The table lists lattice parameter c and volume per atom for 10 crystals with the hcp structure. All values were calculated with r2SCAN+D3(BJ) in GPAW.

```
crystal  c (Å)  volume per atom (Å³)
Na       6.177                 36.31
Tl       5.386                 29.11
Lu       5.420                 28.39
Sn       5.358                 26.42
In       5.323                 25.75
Mg       5.112                 22.04
Li       5.082                 20.18
As       3.533                 19.92
Ag       4.761                 16.95
Be       3.554                  7.79
```

Compare volume per atom and lattice parameter c. In most cases, the crystal with the larger volume per atom also has the larger lattice parameter c. The tendency does not hold for Tl and Lu. The volume per atom is 29.11 Å³ for Tl and 28.39 Å³ for Lu. The lattice parameter c is 5.386 Å for Tl and 5.420 Å for Lu, so smaller for Tl. Compare Li and As. The volume per atom is almost equal (20.18 Å³, 19.92 Å³). The lattice parameter c is not (5.082 Å, 3.533 Å).